Calculated values of Fermi velocity, density of states near the Fermi level, minimum optical phonon frequency and maximum zone-centre phonon frequency without LO shift across crystals of three elements

The table lists the Fermi velocity, density of states near the Fermi level, minimum optical phonon frequency and maximum zone-centre phonon frequency without LO shift of 12 crystals of three elements. We calculate all values with PBEsol in VASP.

```json
[
  {"crystal": "InAuBi", "structure": "half-Heusler", "mean Fermi velocity (×10⁵ m/s)": 8.06, "DOS within 0.2 eV of the Fermi level (states/eV per atom)": 0.601, "min. optical phonon at Γ (cm⁻¹)": 86.33, "max. phonon at Γ, no LO shift (cm⁻¹)": 99},
  {"crystal": "ZnAg2Sn", "structure": "Heusler", "mean Fermi velocity (×10⁵ m/s)": 11.00, "DOS within 0.2 eV of the Fermi level (states/eV per atom)": 0.327, "min. optical phonon at Γ (cm⁻¹)": 77.54, "max. phonon at Γ, no LO shift (cm⁻¹)": 119},
  {"crystal": "Ag2AuSn", "structure": "Heusler", "mean Fermi velocity (×10⁵ m/s)": 11.13, "DOS within 0.2 eV of the Fermi level (states/eV per atom)": 0.275, "min. optical phonon at Γ (cm⁻¹)": 83.16, "max. phonon at Γ, no LO shift (cm⁻¹)": 130},
  {"crystal": "GaTlAs2", "structure": "P4/mmm", "mean Fermi velocity (×10⁵ m/s)": 8.70, "DOS within 0.2 eV of the Fermi level (states/eV per atom)": 0.389, "min. optical phonon at Γ (cm⁻¹)": -109.39, "max. phonon at Γ, no LO shift (cm⁻¹)": 140},
  {"crystal": "NbPtRu2", "structure": "Heusler", "mean Fermi velocity (×10⁵ m/s)": 3.23, "DOS within 0.2 eV of the Fermi level (states/eV per atom)": 1.325, "min. optical phonon at Γ (cm⁻¹)": 115.94, "max. phonon at Γ, no LO shift (cm⁻¹)": 149},
  {"crystal": "NiPbC", "structure": "half-Heusler", "mean Fermi velocity (×10⁵ m/s)": 5.42, "DOS within 0.2 eV of the Fermi level (states/eV per atom)": 0.544, "min. optical phonon at Γ (cm⁻¹)": -164.73, "max. phonon at Γ, no LO shift (cm⁻¹)": 212},
  {"crystal": "Zr2CuPt", "structure": "P4/mmm", "mean Fermi velocity (×10⁵ m/s)": 3.76, "DOS within 0.2 eV of the Fermi level (states/eV per atom)": 0.894, "min. optical phonon at Γ (cm⁻¹)": 75.23, "max. phonon at Γ, no LO shift (cm⁻¹)": 225},
  {"crystal": "Al2CuAg", "structure": "P-3m1", "mean Fermi velocity (×10⁵ m/s)": 10.03, "DOS within 0.2 eV of the Fermi level (states/eV per atom)": 0.385, "min. optical phonon at Γ (cm⁻¹)": 119.34, "max. phonon at Γ, no LO shift (cm⁻¹)": 276},
  {"crystal": "MgZnCu2", "structure": "Heusler", "mean Fermi velocity (×10⁵ m/s)": 12.26, "DOS within 0.2 eV of the Fermi level (states/eV per atom)": 0.264, "min. optical phonon at Γ (cm⁻¹)": 125.77, "max. phonon at Γ, no LO shift (cm⁻¹)": 296},
  {"crystal": "LiIn2Rh", "structure": "Heusler", "mean Fermi velocity (×10⁵ m/s)": 9.08, "DOS within 0.2 eV of the Fermi level (states/eV per atom)": 0.366, "min. optical phonon at Γ (cm⁻¹)": 141.54, "max. phonon at Γ, no LO shift (cm⁻¹)": 341},
  {"crystal": "NbSiC2", "structure": "P-4m2", "mean Fermi velocity (×10⁵ m/s)": 3.52, "DOS within 0.2 eV of the Fermi level (states/eV per atom)": 0.631, "min. optical phonon at Γ (cm⁻¹)": 190.51, "max. phonon at Γ, no LO shift (cm⁻¹)": 704},
  {"crystal": "ScTaH2", "structure": "Pmmm", "mean Fermi velocity (×10⁵ m/s)": 3.51, "DOS within 0.2 eV of the Fermi level (states/eV per atom)": 0.380, "min. optical phonon at Γ (cm⁻¹)": 142.64, "max. phonon at Γ, no LO shift (cm⁻¹)": 1485}
]
```

With 1.325 states/eV per atom, NbPtRu2 reaches the highest density of states near the Fermi level of the set. MgZnCu2 marks the other end with 0.264 states/eV per atom. The density of states near the Fermi level and the Fermi velocity run in opposite directions: where the density of states near the Fermi level is higher, the Fermi velocity is usually lower. InAuBi and ScTaH2 illustrate a departure: the density of states near the Fermi level is 0.601 states/eV per atom for InAuBi and 0.380 states/eV per atom for ScTaH2, but the Fermi velocity of InAuBi (8.06 ×10⁵ m/s) is higher than that of ScTaH2 (3.51 ×10⁵ m/s). Al2CuAg and ScTaH2 have nearly the same density of states near the Fermi level (0.385 states/eV per atom and 0.380 states/eV per atom) but clearly different Fermi velocity (10.03 ×10⁵ m/s and 3.51 ×10⁵ m/s).

In this table, a negative frequency denotes an imaginary mode, and an imaginary mode shows that the structure is not stable in this form.